# Crystals that contain tungsten, with calculated mean nearest-neighbour distance and density

Listed below are 15 crystals that contain tungsten together with their mean nearest-neighbour distance and density. The values come from PBEsol calculations performed in VASP 6.6.1. The mean atomic mass given in the table is derived from the composition alone.

| crystal | structure | mean atomic mass (u) | mean nearest-neighbour distance (Å) | density (g/cm³) |
|---|---|---|---|---|
| VWO4 | Immm | 49.8 | 1.94 | 7.92 |
| HfW3O8 | Pmmm | 71.5 | 1.99 | 10.41 |
| HfWO4 | Pmmm | 71.1 | 2.02 | 9.99 |
| TaWN2 | P-6 | 98.2 | 2.05 | 14.75 |
| ZrW2N3 | Immm | 83.5 | 2.15 | 13.16 |
| CrAlW2N2 | P4mm | 79.1 | 2.16 | 11.82 |
| Ta3VW2N6 | Pmm2 | 87.1 | 2.17 | 14.29 |
| CrWPO | P4/nmm | 70.7 | 2.18 | 7.42 |
| CaWS4 | I4_1/a | 58.7 | 2.32 | 4.17 |
| W2SiN | P4/mmm | 102.4 | 2.34 | 13.32 |
| ZnCdW2Se8 | P2 | 98.1 | 2.50 | 7.49 |
| TiWSi2 | Pmn2_1 | 72.0 | 2.50 | 8.38 |
| W5Si3 | I4/mcm | 125.4 | 2.51 | 14.65 |
| W5Mo | C2/m | 169.2 | 2.73 | 17.94 |
| Re2W | P-3m1 | 185.4 | 2.75 | 20.47 |

A higher mean atomic mass usually goes with a larger mean nearest-neighbour distance in this table. A case that does not fit is the comparison of TaWN2 (mean atomic mass 98.2 u, mean nearest-neighbour distance 2.05 Å) with CaWS4 (mean atomic mass 58.7 u, mean nearest-neighbour distance 2.32 Å), where the higher mean atomic mass is accompanied by a smaller mean nearest-neighbour distance.